Work function and mean nearest-neighbour distance for a set of films that contain zirconium

Below are the work function and mean nearest-neighbour distance for 7 films that contain zirconium, calculated with PBEsol as implemented in GPAW 26.7.0.

| crystal | crystal structure | film | work function (eV) | mean nearest-neighbour distance (Å) |
|---|---|---|---|---|
| ZrHfC2(10-10) | R-3m | 4.7 Å | 3.9 | 2.153 |
| ZrWC2(11-20) | P-6m2 | 9.1 Å | 3.4 | 2.125 |
| Zr2Fe(101) | I4/mcm | 10.4 Å | 3.8 | 2.545 |
| ZrHfS2O2(010) | – | 7 Å, S at the surface | 4.4 | 2.178 |
| ZrHf2WC4(010) | C2/m | 6.4 Å | 3.7 | 2.108 |
| Zr4CN3(10-10) | – | 11 Å, C at the surface | 4.6 | 2.250 |
| ZrTi2CN2(110) | I4mm | 6.5 Å | 3.0 | 2.088 |

Of all the entries, Zr4CN3(10-10) shows the largest work function (4.6 eV) and ZrTi2CN2(110) the smallest (3.0 eV). On the whole, a larger work function goes along with a larger mean nearest-neighbour distance in this set. One pair that goes against the trend is ZrHfS2O2(010) and Zr2Fe(101). The work function is 4.4 eV for ZrHfS2O2(010) and 3.8 eV for Zr2Fe(101), while the mean nearest-neighbour distance is 2.178 Å and 2.545 Å, so the mean nearest-neighbour distance of ZrHfS2O2(010) is smaller despite its larger work function.